The table below lists the formation energy, mean nearest-neighbour distance and effective electron mass of 7 crystals of space group Imm2. All values were calculated with PBE in GPAW.

| crystal | formation energy (eV/atom) | mean nearest-neighbour distance (Å) | electron mass (mₑ) |
|---|---|---|---|
| GaIn2AsP2 | -0.2930 | 2.4798 | 0.03 |
| Al3SbAs2 | -0.3634 | 2.5154 | 0.34 |
| Al2InAsP2 | -0.4649 | 2.4334 | 0.35 |
| CsRbSnBrCl5 | -1.5219 | 2.7801 | 0.58 |
| SrHfAl2O6 | -2.9907 | 1.9762 | 1.20 |
| LaLuAl2O6 | -3.2010 | 1.9974 | 0.93 |
| BaSrZr2O6 | -3.2845 | 2.2144 | 0.66 |

The mean nearest-neighbour distance ranges from 1.9762 Å for SrHfAl2O6 to 2.7801 Å for CsRbSnBrCl5. Crystals with a larger effective electron mass generally have a smaller mean nearest-neighbour distance, although the relation is not strict. One deviation concerns CsRbSnBrCl5 and GaIn2AsP2. The effective electron mass is larger for CsRbSnBrCl5, at 0.58 mₑ against 0.03 mₑ, but the mean nearest-neighbour distance of CsRbSnBrCl5, 2.7801 Å, is larger than that of GaIn2AsP2, 2.4798 Å.